### Distance to the site's neighbours and change in volume per atom of point defects in crystals that contain vanadium

Each of the 6 point defects in crystals that contain vanadium in this table has its distance to the site's neighbours and change in volume per atom given, calculated with LDA in the unnamed code.

```
crystal    crystal structure                      defect  mean distance to neighbours (Å)  change in volume (%)
TaNb2VO10               Amm2                      25% Ti                           1.8740                  0.77
VC                 rock salt                    12.5% Ti                           2.0788                  1.50
Nb2VWO8                 P2/m                     12.5% F                           2.1022                  1.00
Ti4VCrC4                C2/m   S-doped, cell of 30 atoms                           2.2301                  3.03
Ti2NbVO8                  Cm  Pb-doped, cell of 36 atoms                           2.4043                  3.83
VZn3              Cu3Au type  Ga-doped, cell of 32 atoms                           2.6374                  0.15
```

The distance to the site's neighbours ranges from 1.8740 Å for TaNb2VO10 with 25% Ti up to 2.6374 Å for Ga-doped VZn3. In this table the change in volume per atom and the distance to the site's neighbours show no clear relation.